## Table of mean nearest-neighbour distance and maximum atomic spin moment for crystals that contain sodium

This table gives calculated mean nearest-neighbour distance and maximum atomic spin moment for 7 crystals that contain sodium. The method is r2SCAN, and the calculations were done in the unnamed plane-wave code.

```
crystal	mean nearest-neighbour distance (Å)	max. spin moment of an atom (μB)
NaHf2FeO6 (Amm2)	2.0110	3.69
NaNdO2 (I4_1/amd)	2.3825	2.92
Na2OsBr6 (Fm-3m)	2.7295	1.24
Na3CeF6 (Fm-3m)	2.3827	0.91
NaGdO2 (I4_1/amd)	2.3296	6.86
Cs2NaCoF6 (R-3m)	2.1978	3.12
Cs2NaMoF6 (Fm-3m)	2.3081	1.72
```

In most pairs of crystals, the one with the larger maximum atomic spin moment has the smaller mean nearest-neighbour distance. NaGdO2 and Cs2NaCoF6 go against this. Although NaGdO2 has the larger maximum atomic spin moment of the two (6.86 μB and 3.12 μB), its mean nearest-neighbour distance of 2.3296 Å is larger than the 2.1978 Å of Cs2NaCoF6. The mean nearest-neighbour distance is largest for Na2OsBr6, at 2.7295 Å, and smallest for NaHf2FeO6, at 2.0110 Å.